The table lists lattice parameter c and density for 9 crystals of space group P6_3/mmc that contain chlorine, all calculated with PBE in GPAW.

```
crystal   c (Å)  density (g/cm³)
PbClF    8.3896            6.609
CaHCl    8.1552            2.434
RbCl     6.6330            2.185
CsMgCl3  6.2606            2.921
CsCuCl3  6.0470            3.569
RbNiCl3  5.9694            3.197
CsTiCl3  5.6568            3.353
NaCl     5.6495            1.744
CsZrCl3  5.6018            3.630
```

In lattice parameter c, the table spanned 5.6018 Å (CsZrCl3) to 8.3896 Å (PbClF). Across these crystals, the density showed no clear dependence on the lattice parameter c. Crystals that contain caesium, 4 in all, averaged 5.8915 Å in lattice parameter c, against 6.9593 Å for the remaining ones.